# Results for crystals of space group C2/m: minimum direct gap, effective electron mass and formation energy

The table below lists the minimum direct gap, effective electron mass and formation energy of 16 crystals of space group C2/m, all calculated with r2SCAN in the unnamed plane-wave code.

| crystal | minimum direct gap (eV) | electron mass (mₑ) | formation energy (eV/atom) |
|---|---|---|---|
| TlAu7O4 | 1.103 | 0.40 | -0.0802 |
| BaW2S6 | 1.098 | 0.65 | -1.0063 |
| Zn2Sn5O7 | 0.699 | 0.34 | -1.1295 |
| YSc2In2N5 | 1.877 | 0.52 | -1.2084 |
| YAlN2 | 1.004 | 0.44 | -1.3871 |
| GaInCu2O4 | 1.024 | 0.48 | -1.3905 |
| Y2Sc2InN5 | 1.595 | 0.37 | -1.6034 |
| Sc4InN5 | 1.669 | 0.42 | -1.7211 |
| Mg4Zn3O7 | 3.679 | 0.31 | -2.3588 |
| Mg5Cd2O7 | 3.154 | 0.31 | -2.3953 |
| Y2ScAg3O6 | 2.787 | 0.61 | -2.4850 |
| Mg4HfSnO8 | 3.832 | 0.38 | -2.8714 |
| Ba2Nb2O7 | 4.824 | 0.58 | -3.0822 |
| Y4PIO4 | 1.127 | 1.72 | -3.1163 |
| ZrHfTi2O8 | 2.784 | 1.28 | -3.3640 |
| ThZr2O6 | 5.207 | 1.70 | -3.8261 |

The highest formation energy in this set belongs to TlAu7O4 (-0.0802 eV/atom). The lowest belongs to ThZr2O6 (-3.8261 eV/atom). Crystals with a larger minimum direct gap tend to have a lower formation energy, though not in every case. The trend does not hold for Mg4Zn3O7 and Y4PIO4. Mg4Zn3O7 has a larger minimum direct gap than Y4PIO4 (3.679 eV and 1.127 eV). Its formation energy of -2.3588 eV/atom is still higher than the -3.1163 eV/atom of Y4PIO4. Grouping the rows helps here: the crystals that contain oxygen, 11 in all, have a mean formation energy of -2.3727 eV/atom, and the others have a mean of -1.3853 eV/atom.